Band gap, lattice parameter a and formation energy for a set of crystals of space group Pmn2_1 that contain iodine

The table lists band gap, lattice parameter a and formation energy for 8 crystals of space group Pmn2_1 that contain iodine. All values were obtained from PBEsol calculations in VASP.

<table>
<tr><th>crystal</th><th>band gap (eV)</th><th>a (Å)</th><th>formation energy (eV/atom)</th></tr>
<tr><td>CsRbPb2I6</td><td>2.3</td><td>4.75</td><td>−1.189</td></tr>
<tr><td>LiCuI2</td><td>2.0</td><td>4.28</td><td>−0.814</td></tr>
<tr><td>Sb2SeSI2</td><td>1.2</td><td>4.07</td><td>−0.416</td></tr>
<tr><td>Bi2IBrO2</td><td>2.1</td><td>3.92</td><td>−1.096</td></tr>
<tr><td>FeSbI</td><td>0.2</td><td>3.80</td><td>−0.093</td></tr>
<tr><td>FeBiI</td><td>0.0</td><td>3.73</td><td>0.075</td></tr>
<tr><td>FeAsI</td><td>0.3</td><td>3.65</td><td>−0.128</td></tr>
<tr><td>FePI</td><td>0.3</td><td>3.54</td><td>−0.179</td></tr>
</table>

Lattice parameters a range from 3.54 Å for FePI to 4.75 Å for CsRbPb2I6. Crystals with a larger band gap tend to have a larger lattice parameter a as well. Compared with FeBiI, FePI has a larger band gap (0.3 eV versus 0.0 eV) and yet a smaller lattice parameter a (3.54 Å versus 3.73 Å).